## Crystals that contain oxygen: volume per atom and band gap

The following table covers 12 crystals that contain oxygen and gives their volume per atom and band gap as calculated with vdW-DF-C09 in SIESTA.

| crystal | structure | volume per atom (Å³) | band gap (eV) |
|---|---|---|---|
| Ba2RuPbO6 | P4/mmm | 14.8 | 0.000 |
| BaAl2SnO6 | P4/mmm | 10.9 | 0.000 |
| CrCdO2 | P4/mmm | 11.9 | 0.000 |
| GeSnO4 | Cmmm | 11.1 | 0.267 |
| SrSnO3 | cubic perovskite | 13.7 | 0.758 |
| SnO2 | I4_1/amd | 14.4 | 0.894 |
| MgPbO2 | P4mm | 16.9 | 1.843 |
| KNbO3 | R3m | 12.8 | 1.855 |
| TiSiN2O | Cc | 14.0 | 2.550 |
| Li2TaSbO6 | R-3 | 10.7 | 2.615 |
| Mg2SO | P4/mmm | 14.0 | 3.103 |
| CaHfSnPbO6 | F-43m | 13.7 | 3.185 |

- Across the table, the volume per atom and the band gap vary without a clear connection.
- At 16.9 Å³, the volume per atom of MgPbO2 is the largest in the set. Li2TaSbO6 has the smallest, 10.7 Å³.
- BaAl2SnO6 and Li2TaSbO6 have nearly the same volume per atom, 10.9 Å³ and 10.7 Å³, but clearly different band gaps, 0.000 eV and 2.615 eV.